Below are calculated values of the isotopically pure lattice thermal conductivity at 300 K and maximum zone-centre phonon frequency without LO shift for 20 crystals of three elements. The method is PBEsol, and the program is the unnamed code. The mean atomic mass is not a result of the calculations. It follows from the formula.

| crystal | structure | lattice thermal conductivity at 300 K, single isotopes (W/(m K)) | mean atomic mass (u) | max. phonon at Γ, no LO shift (cm⁻¹) |
|---|---|---|---|---|
| GaAl3N4 | R3m | 128.8 | 26 | 815.66 |
| Ca2SnO4 | Pbam | 10.1 | 38 | 599.79 |
| Ge3SnO8 | Immm | 21.1 | 39 | 819.15 |
| GeSnO4 | I4_1md | 15.9 | 43 | 797.04 |
| SiSn3O8 | Cmmm | 23.7 | 43 | 780.96 |
| GeSn3O8 | Cmmm | 25.8 | 46 | 755.29 |
| Si5GeSn2 | Cmm2 | 33.1 | 56 | 449.12 |
| Cd2SnO4 | Pbam | 6.2 | 58 | 587.42 |
| Al5InAs6 | C222 | 23.2 | 58 | 375.43 |
| Si3Ge4Sn | R3m | 31.6 | 62 | 392.01 |
| Al3InAs4 | Amm2 | 22.7 | 62 | 362.25 |
| AlCuSe2 | I-42d | 6.7 | 62 | 359.54 |
| ZnTlF3 | cubic perovskite | 1.7 | 65 | 355.92 |
| ZnCd3S4 | P-43m | 11.9 | 66 | 297.66 |
| Ga2In3As5 | Imm2 | 13.5 | 86 | 249.01 |
| In7As6P | R3m | 18.7 | 92 | 308.66 |
| In3Sb2P | Imm2 | 10.0 | 103 | 301.33 |
| MgCd2Te3 | P3m1 | 4.9 | 105 | 255.17 |
| HgCdTe2 | Pmc2_1 | 1.6 | 142 | 150.48 |
| ZnHg3Te4 | P-43m | 1.6 | 147 | 165.38 |

Crystals with a higher isotopically pure lattice thermal conductivity at 300 K mostly have a higher maximum zone-centre phonon frequency without LO shift as well. There are exceptions. In7As6P and Cd2SnO4 go against this tendency. The isotopically pure lattice thermal conductivity at 300 K of In7As6P is higher, 18.7 W/(m K) against 6.2 W/(m K). Yet its maximum zone-centre phonon frequency without LO shift is lower, 308.66 cm⁻¹ against 587.42 cm⁻¹. The same holds for Si5GeSn2 and Ge3SnO8. The isotopically pure lattice thermal conductivity at 300 K of Si5GeSn2 is 33.1 W/(m K), and that of Ge3SnO8 is 21.1 W/(m K). So Si5GeSn2 has the higher isotopically pure lattice thermal conductivity at 300 K. But the maximum zone-centre phonon frequency without LO shift of Si5GeSn2 is lower, with 449.12 cm⁻¹ against 819.15 cm⁻¹. The isotopically pure lattice thermal conductivity at 300 K averages 45.4 W/(m K) over the 4 crystals that contain aluminium. Over the rest it averages 14.5 W/(m K).